## Band gap, mean nearest-neighbour distance and electron affinity of sheets that contain bromine

The band gap, mean nearest-neighbour distance and electron affinity in this table come from PBE calculations in GPAW and cover 7 sheets that contain bromine.

| crystal | band gap (eV) | mean nearest-neighbour distance (Å) | electron affinity (eV) |
|---|---|---|---|
| GaAuBr4 | 0.691 | 2.6155 | 4.798 |
| GeSnBrN | 0.852 | 2.2291 | 4.458 |
| MgSnI4Br2 | 1.270 | 2.7885 | 5.310 |
| TiCdBr6 | 1.472 | 2.5712 | 5.603 |
| SrCdBr4 | 3.174 | 2.8733 | 4.178 |
| SrCa3Cd4Br16 | 3.301 | 2.8504 | 4.129 |
| CaBr2 | 5.024 | 2.9289 | 2.587 |

Of all entries, TiCdBr6 has the largest electron affinity, at 5.603 eV, and CaBr2 has the smallest, at 2.587 eV. Where the mean nearest-neighbour distance is larger, the electron affinity is usually smaller. MgSnI4Br2 does not fit the trend. Compared with GeSnBrN, its mean nearest-neighbour distance is larger (2.7885 Å against 2.2291 Å), while its electron affinity is larger (5.310 eV against 4.458 eV).